# Calculated minimum optical phonon frequency, bulk modulus, maximum zone-centre phonon frequency without LO shift and shear modulus of crystals that contain aluminium

The table below lists the minimum optical phonon frequency, bulk modulus, maximum zone-centre phonon frequency without LO shift and shear modulus of 14 crystals that contain aluminium, which I calculated with PET-OMat-S in UPET.

| crystal | structure | min. optical phonon at Γ (cm⁻¹) | bulk modulus (GPa) | max. phonon at Γ, no LO shift (cm⁻¹) | shear modulus (GPa) |
|---|---|---|---|---|---|
| La2AlBO6 | P4/mmm | -739 | 196.93 | 729.70 | 125 |
| YAlGaN3 | Cm | 139 | 154.33 | 699.48 | 73 |
| Al3Ga3AsN5 | Cm | 89 | 142.36 | 674.49 | 85 |
| Al2In5N7 | C2 | 109 | 136.53 | 651.89 | 69 |
| TaAlSiC | R3m | 154 | 160.50 | 639.14 | 83 |
| AlGa2AsP2 | P3m1 | 67 | 71.72 | 423.28 | 45 |
| Al3NiRhIr | P4mm | 99 | 190.06 | 392.87 | 86 |
| Al4CoPtRu2 | P4/mmm | 80 | 185.17 | 385.06 | 95 |
| CaAl2 | cubic Laves | 178 | 53.93 | 342.30 | 47 |
| ScAlAs2 | R3m | 47 | 57.39 | 320.83 | 15 |
| AlInSbAs | Pmm2 | 59 | 48.98 | 312.51 | 26 |
| Al4CoRh | R-3m | 87 | 117.30 | 304.90 | 34 |
| Ti3Ta3Al2 | R32 | 78 | 138.62 | 298.75 | 45 |
| AlNi6Bi | Pmm2 | 99 | 158.67 | 296.79 | 44 |

CaAl2 has the highest minimum optical phonon frequency in the table, at 178 cm⁻¹, while the lowest minimum optical phonon frequency, -739 cm⁻¹, belongs to La2AlBO6. For these crystals, knowing the minimum optical phonon frequency says little about the shear modulus. Negative entries in the phonon table stand for imaginary frequencies. Where one appears, I take it to mean that the structure is not stable as given. I should add that these results say nothing about whether each crystal can actually be made. Some have not been made and exist only on paper.